Calculated values of ionisation energy, minimum direct gap and electron affinity follow for 7 films with (100) faces. Method: PBE. Program: GPAW 26.7.0. Crystal structures were relaxed with PBEsol before these calculations.

| crystal | crystal structure | film | ionisation energy (eV) | minimum direct gap (eV) | electron affinity (eV) |
|---|---|---|---|---|---|
| HfO2(100) | P4_2/nmc | 12.4 Å | 5.4 | 3.63 | 1.8 |
| Al4GaSb5(100) | Imm2 | 4.4 Å | 4.9 | 1.42 | 3.5 |
| Cd4HgTe5(100) | Imm2 | 9.2 Å | 5.1 | 1.33 | 3.8 |
| Ta2O5(100) | Pmmn | 9.6 Å | 6.1 | 2.23 | 4.0 |
| AlGa2In3P6(100) | C2 | 12.0 Å | 5.3 | 1.32 | 4.0 |
| HgTe(100) | zinc blende | 11.5 Å | 4.8 | 0.47 | 4.4 |
| PbO2(100) | Pbcn | 10.1 Å | 7.5 | 0.22 | 7.4 |

A larger minimum direct gap tends to go with a smaller electron affinity, though not in every case. Ta2O5(100) and Cd4HgTe5(100) are an exception. The minimum direct gap of Ta2O5(100), 2.23 eV, exceeds that of Cd4HgTe5(100), 1.33 eV, yet the electron affinity of Ta2O5(100) is larger: 4.0 eV against 3.8 eV. HfO2(100) has the largest minimum direct gap in the table, at 3.63 eV, and PbO2(100) the smallest, at 0.22 eV.